The table lists the defect formation energy and density of states near the Fermi level of 10 carbon interstitials, calculated with PBE in GPAW 26.7.0.

```
crystal   crystal structure                                                                     defect  defect formation energy (eV)  DOS within 0.4 eV of the Fermi level (states/eV per atom)
GeSn                   Fmmm    C interstitial, +3% biaxial strain in the (001) plane, cell of 37 atoms                          2.13                                                      0.434
WP                  WC type                                           C interstitial, cell of 37 atoms                          3.73                                                      0.404
Nb2AlC             P6_3/mmc                                           C interstitial, cell of 33 atoms                          0.95                                                      0.383
ZrNb3C4                R-3m                                           C interstitial, cell of 33 atoms                          4.21                                                      0.323
AlCu                   R-3m                                           C interstitial, cell of 33 atoms                          1.91                                                      0.320
Ir2RuWO8               Cmmm                                           C interstitial, cell of 25 atoms                          2.65                                                      0.315
TaC               rock salt                                           C interstitial, cell of 33 atoms                          5.44                                                      0.299
Al3Cu2                P-3m1                                           C interstitial, cell of 31 atoms                          2.16                                                      0.291
CoSi2                I4/mmm  C interstitial, −1.2% biaxial strain in the (001) plane, cell of 25 atoms                          3.50                                                      0.223
Ge                      R-3                                           C interstitial, cell of 33 atoms                          2.64                                                      0.199
```

The density of states near the Fermi level of the C interstitial in GeSn, 0.434 states/eV per atom, is the highest value in the table, and that of the C interstitial in Ge, 0.199 states/eV per atom, is the lowest. In this table, the density of states near the Fermi level and the defect formation energy show no clear relation. Only neutral defects are considered, and each energy assumes that atoms are exchanged with the pure elements.